Table of volume per atom, band gap and lattice parameter c for crystals with the rutile structure that contain hydrogen

We ran PBEsol calculations in GPAW for 6 crystals with the rutile structure that contain hydrogen. The table shows the resulting volume per atom, band gap and lattice parameter c. The column for mean atomic mass comes from the formula alone.

| crystal | volume per atom (Å³) | band gap (eV) | c (Å) | mean atomic mass (u) |
|---|---|---|---|---|
| MgH2 | 10.0 | 3.5 | 3.0054 | 9 |
| CaH2 | 15.2 | 2.6 | 3.6519 | 14 |
| TiH2 | 7.7 | 0.0 | 3.1553 | 17 |
| BaH2 | 24.2 | 1.6 | 4.3613 | 46 |
| HgH2 | 14.6 | 1.5 | 3.3474 | 68 |
| PbH2 | 15.3 | 0.0 | 3.7728 | 70 |

A larger band gap mostly goes with a lower mean atomic mass here. An example against the trend: HgH2 has a band gap of 1.5 eV, TiH2 one of 0.0 eV. The mean atomic mass of HgH2 is 68 u, which is higher than 17 u for TiH2.